Values of formation energy and density of states near the Fermi level in a set of crystals that contain tantalum

The table lists the formation energy and density of states near the Fermi level of 7 crystals that contain tantalum, calculated with PBE in Quantum ESPRESSO 7.5. The listed mean atomic mass derives from composition alone, not from the calculations.

| crystal | mean atomic mass (u) | formation energy (eV/atom) | DOS within 0.2 eV of the Fermi level (states/eV per atom) |
|---|---|---|---|
| SrCaTa2O6 (I-42m) | 58.56 | -2.82 | 0.271 |
| TaCuS2 (P6_3mc) | 77.15 | -0.77 | 0.042 |
| TiTa3C4 (C2/m) | 79.85 | -0.76 | 0.307 |
| Ta3NbC4 (Cmmm) | 85.47 | -0.65 | 0.324 |
| TaNb3B3C (R3m) | 63.01 | -0.62 | 0.288 |
| TaAl (R-3m) | 103.97 | -0.07 | 0.630 |
| TaNiSi4 (F222) | 58.66 | -0.07 | 0.663 |

TaCuS2 sits at the bottom of the density of states near the Fermi level range with 0.042 states/eV per atom, and TaNiSi4 at the top with 0.663 states/eV per atom. Crystals with a higher formation energy tend to have a higher density of states near the Fermi level as well. Compared with SrCaTa2O6, TaCuS2 has a higher formation energy (-0.77 eV/atom versus -2.82 eV/atom) and yet a lower density of states near the Fermi level (0.042 states/eV per atom versus 0.271 states/eV per atom). For TaCuS2 and TiTa3C4, the formation energy is almost the same, -0.77 eV/atom and -0.76 eV/atom, whereas the density of states near the Fermi level is clearly different, 0.042 states/eV per atom and 0.307 states/eV per atom.